I've put the distance to the site's neighbours and change in volume per atom of 11 point defects in crystals that contain indium into the table below. The figures come from PBEsol calculations run in Quantum ESPRESSO 7.5.

```
crystal     crystal structure                                           defect  mean distance to neighbours (Å)  change in volume (%)
In3Sb2As                 Imm2  25% S, −0.75% biaxial strain in the (100) plane                           2.6603                 −1.76
ScInN2                   P2/m                                         12.5% Si                           2.0822                 −1.73
Sc3In2N5                 C2/m                       Ti-doped, cell of 30 atoms                           2.1638                 −0.97
InP               zinc blende                       Sc-doped, cell of 32 atoms                           2.5375                  0.11
Sc2AlIn3N6               P3m1                                         11.1% Hg                           2.4125                  0.78
Sc3InN4                 Pm-3m                                          12.5% C                           2.2763                  1.17
In5Ni6Cu                 Pmm2                                           20% Pb                           2.5855                  1.43
Al2Ga2InN5                 Cm                                            10% C                           1.9810                  1.48
La3InN                  Pm-3m                                            25% C                           2.5592                  1.65
LiInAg2               Heusler                       Sn-doped, cell of 32 atoms                           2.8908                  2.57
Sc2Al2InN5               C2/m                       Si-doped, cell of 30 atoms                           2.4417                  6.16
```

Comparing change in volume per atom with distance to the site's neighbours across these crystals, I find no recognisable pattern. If you take the 3 crystals that contain aluminium, their mean change in volume per atom comes to 2.81 %, against 0.31 % for the remainder. The distance to the site's neighbours hardly differs between Sc2AlIn3N6 with 11.1% Hg (2.4125 Å) and Si-doped Sc2Al2InN5 (2.4417 Å), whereas the change in volume per atom does: 0.78 % for Sc2AlIn3N6 with 11.1% Hg, 6.16 % for Si-doped Sc2Al2InN5.